The maximum zone-centre phonon frequency without LO shift, mean nearest-neighbour distance and shear modulus of 10 crystals that contain indium were calculated with PET-OMat-S in UPET 0.3.1 and are gathered in the table that follows.

| crystal | structure | max. phonon at Γ, no LO shift (cm⁻¹) | mean nearest-neighbour distance (Å) | shear modulus (GPa) |
|---|---|---|---|---|
| Al2GaIn2As5 | Imm2 | 340.9 | 2.521 | 32.4 |
| In3As2P | P3m1 | 290.7 | 2.629 | 27.7 |
| Ga4In3P7 | R3m | 361.2 | 2.429 | 38.2 |
| K6InAuS4 | R-3 | 300.5 | 2.833 | 6.2 |
| AlIn2BAs4 | P3m1 | 568.5 | 2.416 | 27.5 |
| In7As2P5 | Imm2 | 316.5 | 2.592 | 29.3 |
| InCo2Cu | P3m1 | 257.3 | 2.540 | 31.2 |
| InAlN2 | P4/mmm | 620.0 | 2.220 | 121.3 |
| Cr4GaInC2 | P-6m2 | 647.2 | 2.174 | 91.0 |
| InP | zinc blende | 283.8 | 2.581 | 30.8 |

No crystal here exceeds InAlN2 in shear modulus, and none falls below K6InAuS4, whose value of 6.2 GPa compares with 121.3 GPa for InAlN2. The shear modulus and the mean nearest-neighbour distance largely move against each other, and a smaller mean nearest-neighbour distance is found mostly among the crystals whose shear modulus is higher. Among the crystals that break the pattern are InCo2Cu and AlIn2BAs4, where a higher shear modulus for InCo2Cu (31.2 GPa against 27.5 GPa) goes with a larger mean nearest-neighbour distance (2.540 Å against 2.416 Å).

These results say nothing about whether each crystal can be made, and some of the structures exist only on paper.